## Lattice parameter c, mean nearest-neighbour distance and minimum direct gap across crystals of space group R3, computed values

Each of the 12 crystals of space group R3 in the table was calculated with PBEsol in SIESTA, and the columns give the lattice parameter c, mean nearest-neighbour distance and minimum direct gap that came out. Calculations of this kind do not tell us whether all of these crystals can actually be made. Some of them exist only on paper.

```
crystal      c (Å)  mean nearest-neighbour distance (Å)  minimum direct gap (eV)
Al5BN6      14.567                                 1.76                      4.4
ScAl2GaO6   13.508                                 1.91                      4.3
Al2GaInO6   13.404                                 1.93                      3.1
LuAl2GaO6   13.335                                 1.93                      4.2
Li2TaSbO6   13.711                                 1.97                      3.0
HfCd2GeO6   13.520                                 1.99                      2.0
ScAlIn2O6   13.990                                 2.00                      2.5
Sc2GaInO6   14.165                                 2.02                      3.2
MgZnSn2O6   14.081                                 2.06                      1.8
LiZr2BiO6   14.336                                 2.10                      2.9
LiSn2BiO6   14.118                                 2.11                      2.3
Na2Nb2S3O3  15.623                                 2.17                      1.1
```

The mean nearest-neighbour distance and the minimum direct gap broadly run against each other here. Where the mean nearest-neighbour distance is larger, the minimum direct gap is mostly smaller. Compare LiZr2BiO6 with HfCd2GeO6. Although LiZr2BiO6 has a larger mean nearest-neighbour distance (2.10 Å versus 1.99 Å), its minimum direct gap is larger (2.9 eV versus 2.0 eV). Among these crystals, Na2Nb2S3O3 has the smallest minimum direct gap, 1.1 eV, while Al5BN6 has the largest minimum direct gap, 4.4 eV. If we split the table into the 5 crystals that contain aluminium and the rest, the mean minimum direct gap comes out at 3.7 eV and 2.3 eV respectively.